# Mean nearest-neighbour distance and density of crystals of space group I-42m

For 16 crystals of space group I-42m I computed the mean nearest-neighbour distance and density with PET-OMat-S. The calculations were carried out in UPET, and the table summarizes the results. The mean atomic mass follows from the formula and does not depend on the calculations.

\begin{tabular}{lrrr}
\hline
crystal & mean atomic mass (u) & mean nearest-neighbour distance (Å) & density (g/cm³) \\
\hline
Mg2AlCuTe4 & 81 & 2.68 & 4.33 \\
Zn2GaCuSe4 & 72 & 2.45 & 5.21 \\
Mg2AlCuS4 & 33 & 2.33 & 2.67 \\
CoCu2SiTe4 & 91 & 2.57 & 5.72 \\
Ga3InSb4 & 101 & 2.72 & 5.33 \\
Hf3SnO8 & 65 & 2.04 & 9.47 \\
MgZn3O4 & 36 & 1.99 & 4.78 \\
Mg2AlCuSe4 & 57 & 2.47 & 3.86 \\
ZnAu2SnS4 & 88 & 2.43 & 6.30 \\
Li3SbTe4 & 82 & 2.76 & 4.11 \\
BaHfGa2O6 & 55 & 2.09 & 7.62 \\
Cu3AsSe4 & 73 & 2.42 & 5.46 \\
Li3VO4 & 17 & 1.84 & 2.57 \\
Li3NbO4 & 22 & 1.93 & 3.12 \\
Mg2GaCuSe4 & 62 & 2.49 & 4.18 \\
In2HgTe4 & 134 & 2.86 & 6.01 \\
\hline
\end{tabular}

Of the crystals in the table, In2HgTe4 has the largest mean nearest-neighbour distance, 2.86 Å, and Li3VO4 has the smallest, 1.84 Å. The mean atomic mass and the mean nearest-neighbour distance broadly go together in this table. A higher mean atomic mass usually comes with a larger mean nearest-neighbour distance. This does not hold for ZnAu2SnS4 and Mg2GaCuSe4. Although ZnAu2SnS4 has the higher mean atomic mass (88 u against 62 u), its mean nearest-neighbour distance (2.43 Å) is smaller than that of Mg2GaCuSe4 (2.49 Å).